This table holds formation energy and lattice parameter b of 14 crystals of space group Ccce. None of it is measured. I calculated everything with PET-OMAD-S in UPET.

| crystal | formation energy (eV/atom) | b (Å) |
|---|---|---|
| AuBi4 | 0.0092 | 12.77 |
| IrSn4 | -0.2416 | 11.40 |
| ZnAl4 | 0.1149 | 11.27 |
| Al4Pt | -0.3651 | 11.46 |
| PtPb4 | -0.1082 | 12.15 |
| PdSn4 | -0.2943 | 11.40 |
| PtSn4 | -0.3319 | 11.38 |
| AgSn4 | -0.0059 | 11.85 |
| CuSi4 | 0.1752 | 10.06 |
| ZnPb4 | 0.0795 | 12.24 |
| AuSn4 | -0.1135 | 11.71 |
| In4Au | -0.1200 | 11.89 |
| In4Cu | 0.0167 | 11.85 |
| Al4Cu | 0.0028 | 10.86 |

The formation energy ranges from -0.3651 eV/atom for Al4Pt to 0.1752 eV/atom for CuSi4. I find no clear relation between the lattice parameter b and the formation energy in this table. 3 crystals contain platinum. Their formation energy averages -0.2684 eV/atom, against -0.0343 eV/atom for the remaining ones.